Films with (100) faces, electron affinity, band gap and mean nearest-neighbour distance

I calculated the electron affinity, band gap and mean nearest-neighbour distance of 13 films with (100) faces with PBE in Quantum ESPRESSO, and the table below lists the results.

```
crystal,crystal structure,film,electron affinity (eV),band gap (eV),mean nearest-neighbour distance (Å)
NbMnO4(100),I-4m2,3.9 Å,5.523,1.09,1.86
Hg5Te3Se2(100),C2,15.4 Å,4.991,0.44,2.67
ZnSiO3(100),C2/m,17.8 Å,4.911,1.37,1.81
Al3Ga2As3P2(100),Imm2,8.0 Å,4.119,1.23,2.39
Pb5Te2Se3(100),C2/m,19.4 Å,4.103,0.56,3.02
SiGeN2O(100),P2_1,14.5 Å,3.861,2.90,1.70
Pb5SeS4(100),C2/m,12.3 Å,3.783,1.00,2.80
Zn5TeS4(100),I-4m2,6.0 Å,3.710,1.34,2.34
Sr2TiSnO6(100),I4/m,11.3 Å,3.557,2.65,2.06
MgPbO2(100),P4/nmm,9.6 Å,3.545,1.42,2.10
MgSiO3(100),C2/m,18.8 Å,3.281,4.42,1.72
ZrO2(100),I4_1/amd,4.0 Å,3.071,4.03,1.99
Sr2MgB2O6(100),C2/m,8.0 Å,1.218,3.17,1.67
```

As a rule, a larger band gap goes with a smaller mean nearest-neighbour distance in this table. MgPbO2(100) does not fit this: its band gap is larger than that of NbMnO4(100) (1.42 eV against 1.09 eV), yet its mean nearest-neighbour distance is larger (2.10 Å against 1.86 Å). Sr2TiSnO6(100) and ZnSiO3(100) are another exception: Sr2TiSnO6(100) has the larger band gap (2.65 eV against 1.37 eV), yet its mean nearest-neighbour distance is larger (2.06 Å against 1.81 Å).